I used VASP with PBEsol to calculate the outward shift of the neighbours and gap between filled and empty levels of 10 point defects in crystals that contain nitrogen, and the table lists the results.

| crystal | crystal structure | defect | mean outward shift of neighbours (Å) | gap between filled and empty levels (eV) |
|---|---|---|---|---|
| GeSn5N8 | F-43m | N vacancy (next to 1 Ge and 3 Sn), cell of 27 atoms | 0.0 | 0.0 |
| AlBN2 | P3m1 | N vacancy (next to 1 Al and 3 B), −1% biaxial strain in the (0001) plane, cell of 35 atoms | 0.1 | 0.0 |
| Si2GeN4 | Pm | N vacancy (site 2 of 8), cell of 27 atoms | −0.1 | 0.0 |
| GaInN2 | P3m1 | N vacancy (next to 3 Ga and 1 In), cell of 35 atoms | 0.0 | 0.0 |
| AlIn2N3 | Cm | In vacancy (site 2 of 4), cell of 35 atoms | 0.2 | 0.0 |
| AlGaB2N4 | Amm2 | N vacancy (next to 2 Al and 2 B), cell of 31 atoms | 0.0 | 0.2 |
| Y2ScAlN4 | P2/m | Al-on-Y antisite (site 2 of 2), cell of 32 atoms | −0.1 | 0.4 |
| BN | Cmc2_1 | B-on-N antisite, −3% biaxial strain in the (10-10) plane, cell of 32 atoms | 0.1 | 0.6 |
| Sc2AlInN4 | R-3m | Sc-on-In antisite, cell of 32 atoms | 0.0 | 1.1 |
| GaAlN2 | Cm | Ga-on-Al antisite (site 2 of 3), cell of 36 atoms | 0.0 | 2.8 |

Sorting the crystals by gap between filled and empty levels does not bring their outward shifts of the neighbours into any recognizable pattern.